Listed here are 7 films with (110) faces together with their mean nearest-neighbour distance and density of states near the Fermi level, each value having been calculated at the PBE level in GPAW 26.7.0.

```
crystal        crystal structure    film  mean nearest-neighbour distance (Å)  DOS within 0.2 eV of the Fermi level (states/eV per atom)
V2CN(110)                 P4/mmm   6.2 Å                                2.002                                                       0.91
LaIr2As2(110)             P4/nmm   4.3 Å                                2.497                                                       0.41
Cu(110)                      fcc  14.2 Å                                2.529                                                       0.30
WSi2(110)                 I4/mmm  11.4 Å                                2.551                                                       0.51
Mo(110)                      bcc  11.1 Å                                2.664                                                       0.84
Al2Cu(110)                  Immm  11.3 Å                                2.670                                                       0.36
ScAg(110)              CsCl type   4.9 Å                                2.813                                                       1.26
```

No clear relation between the density of states near the Fermi level and the mean nearest-neighbour distance appears in this table.